Below are 18 crystals of space group P6_3/mmc with their density of states near the Fermi level and mean nearest-neighbour distance. I computed every value in the unnamed plane-wave code at the HSE06 level.

| crystal | DOS within 0.2 eV of the Fermi level (states/eV per atom) | mean nearest-neighbour distance (Å) |
|---|---|---|
| Ti2In | 0.696 | 2.763 |
| SrIrAs | 0.646 | 2.712 |
| Ti2Al | 0.713 | 2.662 |
| Os3Ge | 0.811 | 2.628 |
| Hf2S | 0.320 | 2.626 |
| Cu3Au | 0.248 | 2.617 |
| ZrNi2Sb | 0.475 | 2.588 |
| MoAs | 0.324 | 2.529 |
| Al3Pt | 0.376 | 2.506 |
| ZrAlNi2 | 0.541 | 2.498 |
| Al3Rh | 0.148 | 2.494 |
| Hf2GaC | 0.217 | 2.436 |
| MoP | 0.317 | 2.433 |
| Nb2AlN | 0.204 | 2.341 |
| Ti2AlC | 0.239 | 2.288 |
| Ti2GeC | 0.286 | 2.262 |
| Ti2AlN | 0.359 | 2.253 |
| CdWN2 | 0.054 | 2.188 |

I find the highest density of states near the Fermi level for Os3Ge (0.811 states/eV per atom) and the lowest density of states near the Fermi level for CdWN2 (0.054 states/eV per atom). As a rule, the mean nearest-neighbour distance is larger where the density of states near the Fermi level is higher, though not in every case. This does not hold for Ti2AlN and Al3Rh: Ti2AlN has the higher density of states near the Fermi level of the two, 0.359 states/eV per atom against 0.148 states/eV per atom, and still the smaller mean nearest-neighbour distance, 2.253 Å against 2.494 Å. I see the same kind of exception for ZrAlNi2 and Hf2S. With 0.541 states/eV per atom, ZrAlNi2 has a higher density of states near the Fermi level than Hf2S with 0.320 states/eV per atom, but its mean nearest-neighbour distance of 2.498 Å is smaller than the 2.626 Å of Hf2S. Of the crystals in the table, 3 contain nitrogen. Their mean density of states near the Fermi level is 0.206 states/eV per atom, while the others average 0.424 states/eV per atom.